What follows is a table of 8 point defects in crystals that contain oxygen. The maximum gap near the Fermi level and maximum atomic spin moment given for each were calculated in GPAW with PBEsol. Before these calculations were made, the structures were relaxed with r2SCAN, a different method.

| crystal | crystal structure | defect | max. gap near the Fermi level (eV) | max. spin moment of an atom (μB) |
|---|---|---|---|---|
| Li3TaO4 | I-43m | Li vacancy, cell of 31 atoms | 4.116 | 0.08 |
| SrWO4 | I4_1/a | Ta-doped, cell of 24 atoms | 4.142 | 0.12 |
| NaMgBO3 | C2/c | 25% Ge | 2.665 | 0.15 |
| Zr3TiO8 | P-43m | 12.5% N | 2.553 | 0.21 |
| SiO2 | P6_322 | Sb-doped, cell of 36 atoms | 3.305 | 0.22 |
| ScBO3 | R-3c | 8.33% N | 2.351 | 0.28 |
| BeO | wurtzite | middle pair of P dopants, cell of 32 atoms | 3.796 | 0.28 |
| WO3 | P4/ncc | Au-doped, cell of 32 atoms | 0.283 | 0.36 |

On the whole, the maximum gap near the Fermi level is smaller where the maximum atomic spin moment is larger. This is a tendency, not a strict law. BeO (middle pair of P dopants) is an exception: its maximum atomic spin moment is larger than that of Zr3TiO8 with 12.5% N (0.28 μB against 0.21 μB), yet its maximum gap near the Fermi level is larger, 3.796 eV against 2.553 eV. The largest maximum atomic spin moment in the table belongs to Au-doped WO3 (0.36 μB), the smallest to the Li vacancy in Li3TaO4 (0.08 μB).